### Computed maximum zone-centre phonon frequency without LO shift, minimum direct gap and density for a set of crystals of two elements

The table lists the maximum zone-centre phonon frequency without LO shift, minimum direct gap and density of 11 crystals of two elements, calculated with PBE+D3 in SIESTA 5.4.2.

| crystal | structure | max. phonon at Γ, no LO shift (cm⁻¹) | minimum direct gap (eV) | density (g/cm³) |
|---|---|---|---|---|
| ZnO | zinc blende | 399.2 | 0.89 | 5.6 |
| AlN | wurtzite | 720.5 | 4.25 | 3.2 |
| NaI | rock salt | 124.7 | 3.94 | 3.8 |
| ZnS | P6_222 | 338.9 | 2.00 | 4.5 |
| ZnSe | P6_222 | 247.8 | 0.95 | 5.7 |
| MgS | zinc blende | 337.4 | 3.50 | 2.0 |
| ZnO | wurtzite | 527.7 | 0.96 | 5.5 |
| SnO2 | rutile | 720.9 | 0.35 | 6.6 |
| HgTe | P3_221 | 171.6 | 0.48 | 8.9 |
| ZnTe | P6_222 | 206.4 | 0.70 | 6.1 |
| InSe | R3m | 225.5 | 0.20 | 5.2 |

A higher density generally goes with a smaller minimum direct gap. The trend does not hold for ZnSe against InSe. Although ZnSe has a higher density, 5.7 g/cm³ compared with 5.2 g/cm³, its minimum direct gap of 0.95 eV is larger than the 0.20 eV of InSe.

The density ranges from 2.0 g/cm³ for MgS to 8.9 g/cm³ for HgTe. The density increases at every step along ZnS 4.5 g/cm³, ZnSe 5.7 g/cm³, ZnTe 6.1 g/cm³, where a single element is replaced by the one below it in the same group.